# Data on crystals that contain yttrium: maximum zone-centre phonon frequency without LO shift, volume per atom and bulk modulus

For 19 crystals that contain yttrium, the maximum zone-centre phonon frequency without LO shift, volume per atom and bulk modulus given here were obtained from PET-MAD-S 1.6 calculations carried out with UPET 0.3.1. The mean atomic mass needs no calculation of the crystal and is obtained from the formula alone.

```
crystal    structure  mean atomic mass (u)  max. phonon at Γ, no LO shift (cm⁻¹)  volume per atom (Å³)  bulk modulus (GPa)
YBi2            Cmce                168.96                                   135                  30.5                  55
KYPt2P2         Pmm2                 96.69                                   358                  20.6                  90
Rb2YTe2F        Cmmm                 89.01                                   192                  33.4                  36
LaYSi         I4/mmm                 85.30                                   249                  27.8                  69
Y4PSe3         Pm-3m                 77.94                                   238                  23.6                  74
YInN2         P4/mmm                 57.94                                   462                  13.7                 161
Y2InN3        I4/mmm                 55.78                                   569                  14.1                 157
Y2GaInN4      P4/mmm                 52.30                                   697                  13.2                 163
Y3GeF5         P-62m                 48.26                                   379                  17.6                  65
Y6ScGaN8        P2/m                 47.51                                   595                  13.7                 158
YVCu2Si4        P4mm                 47.41                                   357                  15.1                 117
Y4Sc3InN8       P2/m                 44.84                                   604                  13.2                 165
Y3SiF5         P-62m                 43.31                                   384                  17.5                  61
Y3Al2InN6       P3m1                 43.30                                   810                  15.1                 136
Y3Al2InN6         Cm                 43.30                                   812                  14.6                 121
YB2           P6/mmm                 36.84                                   584                  12.2                 138
YSc4N5          I4/m                 33.88                                   567                  12.0                 179
Y2Sc5AlN8     P4/mmm                 33.85                                   645                  11.9                 181
YAl4Ga3N8         Pm                 32.38                                   816                  11.6                 182
```

Of all the crystals in the table, YAl4Ga3N8 shows the highest maximum zone-centre phonon frequency without LO shift (816 cm⁻¹) and YBi2 the lowest (135 cm⁻¹). There is a general tendency for the volume per atom to be smaller in crystals whose maximum zone-centre phonon frequency without LO shift is higher. This is not without exceptions. Y3Al2InN6 (P3m1), whose maximum zone-centre phonon frequency without LO shift of 810 cm⁻¹ is higher than that of YSc4N5 (567 cm⁻¹), has a volume per atom of 15.1 Å³, which is larger than the 12.0 Å³ of YSc4N5. The 4 crystals that contain aluminium have a mean maximum zone-centre phonon frequency without LO shift of 771 cm⁻¹, while the remaining ones average 425 cm⁻¹. It should be kept in mind that calculations like these leave open whether all of the crystals can be made, as some exist only on paper.